We ran PBEsol in VASP on 8 crystals of space group P-42m that contain nitrogen. What came out is the elastic constant C12, band gap, elastic constant C44 and estimated Vickers hardness you see in the table. A caveat. Not all of these crystals may be makeable. This kind of calculation does not say. Some are known only on paper.

<table>
<tr><th>crystal</th><th>C12 (GPa)</th><th>band gap (eV)</th><th>C44 (GPa)</th><th>estimated Vickers hardness (GPa)</th></tr>
<tr><td>AlGaB2N4</td><td>189.80</td><td>3.2</td><td>215.2</td><td>27.2</td></tr>
<tr><td>AlGa2BN4</td><td>160.61</td><td>2.9</td><td>188.3</td><td>21.2</td></tr>
<tr><td>Al2GaInN4</td><td>143.10</td><td>1.9</td><td>132.9</td><td>14.0</td></tr>
<tr><td>AlGaIn2N4</td><td>132.44</td><td>0.8</td><td>107.8</td><td>11.5</td></tr>
<tr><td>B4AsPN2</td><td>108.43</td><td>0.0</td><td>224.7</td><td>29.3</td></tr>
<tr><td>Ga4AsPN2</td><td>80.41</td><td>0.0</td><td>76.5</td><td>8.9</td></tr>
<tr><td>Al4AsPN2</td><td>74.21</td><td>0.0</td><td>77.4</td><td>7.2</td></tr>
<tr><td>In4AsPN2</td><td>71.59</td><td>0.0</td><td>38.1</td><td>4.7</td></tr>
</table>

Mean band gap: 0.0 eV for the 4 crystals that contain phosphorus, 2.2 eV for the others. Put the elastic constant C12 next to the band gap. Mostly, when one goes up, so does the other.